# A table of point defects in crystals that contain niobium with their maximum shift of a host atom and defect formation energy

For 9 point defects in crystals that contain niobium, the maximum shift of a host atom and defect formation energy were calculated with PET-OMAD-S, using UPET, and are collected in the table that follows.

```json
[
  {"crystal": "HfTa2NbC3", "crystal structure": "R3m", "defect": "Hf vacancy, cell of 27 atoms", "max. shift of a host atom (Å)": 0.1, "defect formation energy (eV)": 6.25},
  {"crystal": "Nb2W3", "crystal structure": "I4/mmm", "defect": "W vacancy (next to 4 Nb and 4 W), cell of 24 atoms", "max. shift of a host atom (Å)": 0.1, "defect formation energy (eV)": 3.25},
  {"crystal": "TaNbP2", "crystal structure": "Imm2", "defect": "P interstitial, cell of 33 atoms", "max. shift of a host atom (Å)": 0.3, "defect formation energy (eV)": 3.03},
  {"crystal": "NbAlN2", "crystal structure": "P-3m1", "defect": "Nb vacancy, +2.4% biaxial strain in the (0001) plane, cell of 35 atoms", "max. shift of a host atom (Å)": 0.5, "defect formation energy (eV)": 2.39},
  {"crystal": "TaNbAl6", "crystal structure": "C2/m", "defect": "Al vacancy (next to 8 Al, 3 Nb and 1 Ta), cell of 23 atoms", "max. shift of a host atom (Å)": 0.1, "defect formation energy (eV)": 2.13},
  {"crystal": "NbTe2", "crystal structure": "C2/m", "defect": "Te vacancy (site 3 of 3), cell of 26 atoms", "max. shift of a host atom (Å)": 0.2, "defect formation energy (eV)": 1.88},
  {"crystal": "NbAl2Ru3", "crystal structure": "Cmmm", "defect": "B interstitial, cell of 25 atoms", "max. shift of a host atom (Å)": 0.4, "defect formation energy (eV)": 1.60},
  {"crystal": "TiTaNbC3", "crystal structure": "I4mm", "defect": "C vacancy (next to 1 Nb, 1 Ta and 4 Ti), cell of 29 atoms", "max. shift of a host atom (Å)": 0.1, "defect formation energy (eV)": 0.70},
  {"crystal": "HfTa2NbC4", "crystal structure": "P2/m", "defect": "Hf-on-Ta antisite (site 2 of 2), cell of 32 atoms", "max. shift of a host atom (Å)": 0.0, "defect formation energy (eV)": -0.69}
]
```

No consistent connection between the maximum shift of a host atom and the defect formation energy can be discerned in these data. Among these crystals, the Hf vacancy in HfTa2NbC3 has the highest defect formation energy and the Hf-on-Ta antisite in HfTa2NbC4 the lowest. The energies quoted are those of neutral defects, for atoms exchanged with the pure elements.